Calculated effective electron mass and formation energy for crystals that contain tungsten

I calculated the effective electron mass and formation energy of 15 crystals that contain tungsten with rev-vdW-DF2 in VASP, and the results are in the table below. The mean atomic mass needs no calculation of this kind, since it follows from the formula of each crystal.

\begin{tabular}{lrrrr}
\hline
crystal & structure & electron mass (mₑ) & mean atomic mass (u) & formation energy (eV/atom) \\
\hline
WSiP2O8 & Pm & 2.39 & 33 & -1.896 \\
W3MoTe2Se6 & Pmm2 & 0.65 & 115 & -0.446 \\
W2Mo2Te6SeS & Cm & 0.63 & 120 & -0.283 \\
WMoTe3Se & Imm2 & 0.62 & 124 & -0.248 \\
WMoTe3S & Pm & 0.60 & 116 & -0.337 \\
WMoSe4 & P-3m1 & 0.57 & 99 & -0.617 \\
W4Se7S & P3m1 & 0.55 & 110 & -0.598 \\
WMoTeSe3 & C2/m & 0.54 & 107 & -0.493 \\
W4Se7S & Cm & 0.52 & 110 & -0.600 \\
WMoTe2SeS & P3m1 & 0.51 & 108 & -0.433 \\
WMoO6 & P2\_1/m & 0.51 & 47 & -2.147 \\
W3MoTe3Se5 & P3m1 & 0.48 & 119 & -0.378 \\
W3MoTe8 & P-6m2 & 0.46 & 139 & -0.103 \\
W2TeS3 & P3m1 & 0.45 & 99 & -0.682 \\
WMoS6 & P4cc & 0.38 & 59 & -0.438 \\
\hline
\end{tabular}

- Looking down the columns, the crystals with the higher formation energy usually also have the higher mean atomic mass.
- Compare WMoS6 and W4Se7S (Cm): the formation energy is higher for WMoS6 (-0.438 eV/atom, against -0.600 eV/atom), but the mean atomic mass is lower (59 u, against 110 u).
- The lowest formation energy belongs to WMoO6, at -2.147 eV/atom. The highest belongs to W3MoTe8, at -0.103 eV/atom.
- For the 9 crystals that contain tellurium, the average formation energy is -0.378 eV/atom. For all the others it is -1.049 eV/atom.